Crystals that contain zirconium: volume per atom and formation energy

For 13 crystals that contain zirconium, the volume per atom and formation energy were calculated with PBEsol. The calculations were run in the unnamed code, and the results are collected in the table below. Unlike the other columns, the mean atomic mass comes from the formula alone.

```
crystal             volume per atom (Å³)  formation energy (eV/atom)  mean atomic mass (u)
ZrHf2TaO8 (Amm2)                  10.827                       −3.22                  63.1
Zr3Al4C6 (R-3m)                   12.014                       −0.49                  34.9
LuScZr2O7 (Imma)                  12.244                       −3.39                  46.8
ZrInN2 (P4/mmm)                   12.457                       −0.70                  58.5
Lu3ZrN4 (Pm-3m)                   12.561                       −1.96                  84.0
ZrSiC2 (Cm)                       12.718                       −0.04                  35.8
ZrTaWMoSi8 (P2)                   14.284                       −0.49                  64.7
ZrWSi4 (F222)                     14.674                       −0.48                  64.6
ZrZn2Ge (P4/mmm)                  16.051                       −0.44                  73.7
YZrCu2Ru2 (P3m1)                  16.136                       −0.24                  84.9
ZrTaSi (P4/nmm)                   17.752                       −0.76                 100.1
KLaZr2Se6 (P4/mmm)                27.540                       −1.35                  83.4
Ba3Zr2Te7 (I4/mmm)                36.003                       −1.22                 124.0
```

A higher mean atomic mass usually goes together with a larger volume per atom in this table. The tendency does not hold for ZrHf2TaO8 and ZrSiC2: ZrHf2TaO8 has the higher mean atomic mass, 63.1 u against 35.8 u, but a smaller volume per atom, 10.827 Å³ against 12.718 Å³.